The following table reports the density of states near the Fermi level, formation energy and Fermi velocity of 11 crystals of two elements. All values were computed at the r2SCAN level with the unnamed plane-wave code.

\begin{tabular}{lrrr}
\hline
crystal & DOS within 0.2 eV of the Fermi level (states/eV per atom) & formation energy (eV/atom) & mean Fermi velocity (×10⁵ m/s) \\
\hline
TaGa3 (I4/mmm) & 0.158 & -0.202 & 3.9 \\
Al3Ag (P-6m2) & 0.355 & 0.005 & 9.7 \\
RhW (P4/mmm) & 0.442 & -0.154 & 7.9 \\
Al3Mo (Cu3Au type) & 0.537 & -0.160 & 5.8 \\
HfSi2 (I4/mmm) & 0.577 & -0.282 & 6.1 \\
WP (wurtzite) & 0.609 & 0.150 & 4.6 \\
Na3N (ReO3 type) & 0.664 & 0.197 & 1.2 \\
PtRu3 (Imm2) & 1.045 & 0.060 & 4.0 \\
NiW (CsCl type) & 1.282 & 0.398 & 3.1 \\
HfTa (P-3m1) & 1.394 & 0.268 & 3.2 \\
HfMo (CsCl type) & 1.750 & 0.062 & 4.5 \\
\hline
\end{tabular}

Of all entries, NiW shows the highest formation energy, 0.398 eV/atom, and HfSi2 the lowest, -0.282 eV/atom. In general, a higher formation energy is accompanied by a higher density of states near the Fermi level. One departure from the trend involves Al3Ag and HfSi2: Al3Ag has the higher formation energy of the two (0.005 eV/atom versus -0.282 eV/atom) but the lower density of states near the Fermi level (0.355 states/eV per atom versus 0.577 states/eV per atom).